### Results for crystals of space group P4mm that contain nickel: elastic constant C44, mean nearest-neighbour distance and longitudinal speed of sound

The table lists elastic constant C44, mean nearest-neighbour distance and longitudinal speed of sound for 13 crystals of space group P4mm that contain nickel, calculated with PET-OMat-S in UPET 0.3.1.

| crystal | C44 (GPa) | mean nearest-neighbour distance (Å) | longitudinal speed of sound (km/s) |
|---|---|---|---|
| TiVMnNi | 55.6 | 2.518 | 6.05 |
| FeCoNi2Si8 | 60.8 | 2.312 | 6.60 |
| Al3NiPtRh | 97.3 | 2.567 | 5.27 |
| CoNi2WSi8 | 97.6 | 2.339 | 6.67 |
| FeCoNi2 | 97.7 | 2.472 | 5.59 |
| MnFe3Ni2Pd2 | 98.9 | 2.572 | 4.81 |
| CoNi3Pt4 | 101.7 | 2.588 | 4.43 |
| Al6Ni2PtRh3 | 102.6 | 2.562 | 5.74 |
| FeNi3Pt4 | 105.8 | 2.587 | 4.14 |
| MnFeNi2 | 117.0 | 2.484 | 5.24 |
| MnFe7CoNi5 | 119.6 | 2.495 | 5.41 |
| MnFeNi9Pd | 120.5 | 2.497 | 5.74 |
| Fe2Co3Ni3 | 130.7 | 2.483 | 5.72 |

The largest value of mean nearest-neighbour distance is found for CoNi3Pt4, the smallest for FeCoNi2Si8. The two values are 2.588 Å and 2.312 Å. On the whole, mean nearest-neighbour distance decreases as longitudinal speed of sound increases. Entries with a higher longitudinal speed of sound mostly show a smaller mean nearest-neighbour distance. The tendency does not hold for TiVMnNi compared with FeCoNi2. Although the longitudinal speed of sound of TiVMnNi is higher (6.05 km/s against 5.59 km/s), its mean nearest-neighbour distance, 2.518 Å, is larger than the 2.472 Å of FeCoNi2.